Calculated values (PET-OMat-S, UPET 0.3.1) of the volume per atom and density are listed for 12 crystals of space group C2/c that contain oxygen. Mean atomic mass: taken from the formula, not from the calculations.

| crystal | mean atomic mass (u) | volume per atom (Å³) | density (g/cm³) |
|---|---|---|---|
| Ag2CO3 | 46 | 14.68 | 5.2 |
| Ag3PO4 | 52 | 14.46 | 6.0 |
| LaTaO4 | 64 | 14.07 | 7.6 |
| BiSbO4 | 66 | 13.81 | 7.9 |
| Zn3P2O8 | 30 | 13.73 | 3.6 |
| TaPO5 | 42 | 13.41 | 5.2 |
| LiTaGeO5 | 43 | 12.95 | 5.5 |
| Nb2O5 | 38 | 12.74 | 5.0 |
| YTaO4 | 56 | 12.55 | 7.4 |
| ScCuW2O8 | 50 | 11.92 | 7.0 |
| CaFeSi2O6 | 25 | 11.77 | 3.5 |
| ScTaO4 | 48 | 11.35 | 7.1 |

The density is highest for BiSbO4 (7.9 g/cm³) and lowest for CaFeSi2O6 (3.5 g/cm³). Mean atomic mass and density mostly rise together: a higher mean atomic mass usually means a higher density. Counterexample: Ag3PO4 and ScTaO4. Mean atomic mass: 52 u and 48 u. Density: 6.0 g/cm³ and 7.1 g/cm³. So Ag3PO4 has the higher mean atomic mass and yet the lower density. Although the atoms of Ag3PO4 are heavier than those of ScTaO4, Ag3PO4 is less dense. Its volume per atom is 14.46 Å³, compared with 11.35 Å³ for ScTaO4, and this difference more than compensates for the greater mass. Average density of the 3 crystals that contain phosphorus: 4.9 g/cm³. Of the others: 6.2 g/cm³. The density rises step by step along ScTaO4 7.1 g/cm³, YTaO4 7.4 g/cm³, LaTaO4 7.6 g/cm³, where one element is replaced by the next in its group.